### Table of volume per atom, density of states near the Fermi level and density for crystals that contain silicon

Below you find the volume per atom, density of states near the Fermi level and density for 14 crystals that contain silicon. The numbers are calculated values. We used optB86b-vdW in VASP.

| crystal | structure | volume per atom (Å³) | DOS within 0.2 eV of the Fermi level (states/eV per atom) | density (g/cm³) |
|---|---|---|---|---|
| BaZnSi | P6_3/mmc | 26.47 | 0.295 | 4.83 |
| SrZnSi | P6_3/mmc | 23.58 | 0.219 | 4.25 |
| SiSn | NiAs type | 22.62 | 0.534 | 5.39 |
| Zr2Si | P-62m | 19.59 | 0.792 | 5.95 |
| ThPt2Si2 | P4/nmm | 17.95 | 0.332 | 12.55 |
| ZrHfSi2 | P2_1/m | 17.28 | 0.238 | 7.83 |
| Pd2SiGe | P2_1/m | 15.65 | 0.271 | 8.32 |
| Mo2Si | P-62m | 14.60 | 0.617 | 8.34 |
| NbWSi4 | P4/mmm | 14.14 | 0.243 | 7.61 |
| NiPtSi2 | Pmc2_1 | 13.64 | 0.242 | 9.43 |
| WSi2 | I4/mmm | 13.60 | 0.085 | 9.77 |
| CoSi2 | fluorite | 12.73 | 0.346 | 5.01 |
| ZnSiN2 | P-6m2 | 11.69 | 0.278 | 4.31 |
| CoSi | Pnma | 11.53 | 0.592 | 6.27 |

The density and the volume per atom do not follow each other in any clear way in this set. Remember how density is built. It is mean atomic mass (u) divided by volume per atom (Å³), times 1.6605 to convert to g/cm³. The density of SrZnSi is 4.25 g/cm³, that of ZnSiN2 is 4.31 g/cm³. These are close. Yet the volume per atom is 23.58 Å³ for SrZnSi and 11.69 Å³ for ZnSiN2.